Listed: 15 crystals with the rock-salt structure, with their lattice parameter a, elastic constant C12 and Young's modulus from LDA calculations in GPAW 26.7.0.

| crystal | a (Å) | C12 (GPa) | Young's modulus (GPa) |
|---|---|---|---|
| CeTe | 6.183 | 0.83 | 73.45 |
| ScP | 5.201 | 36.54 | 175.22 |
| PbS | 5.833 | 16.00 | 88.99 |
| LaS | 5.772 | 25.70 | 115.25 |
| GeC | 4.311 | 134.70 | 307.39 |
| CrN | 3.993 | 195.15 | 327.50 |
| TiC | 4.264 | 129.95 | 480.34 |
| ScN | 4.422 | 110.12 | 424.42 |
| SnSe | 5.888 | 10.73 | 87.68 |
| ScBi | 5.871 | 23.20 | 92.04 |
| TiB | 4.457 | 61.35 | 227.10 |
| ScAs | 5.355 | 33.16 | 151.47 |
| GeTe | 5.845 | -2.38 | 114.59 |
| NaF | 4.515 | 25.25 | 92.50 |
| TiN | 4.177 | 135.78 | 522.20 |

- The largest lattice parameter a belongs to CeTe, at 6.183 Å. The smallest belongs to CrN, at 3.993 Å.
- Crystals with a larger lattice parameter a mostly have a lower elastic constant C12.
- SnSe and GeTe go against this. SnSe has the larger lattice parameter a (5.888 Å against 5.845 Å), yet its elastic constant C12 is higher: 10.73 GPa against -2.38 GPa.
- Down the group, the lattice parameter a rises throughout: ScN 4.422 Å, ScP 5.201 Å, ScAs 5.355 Å.
- Mean lattice parameter a: 4.197 Å for the 3 crystals that contain nitrogen, 5.291 Å for the rest.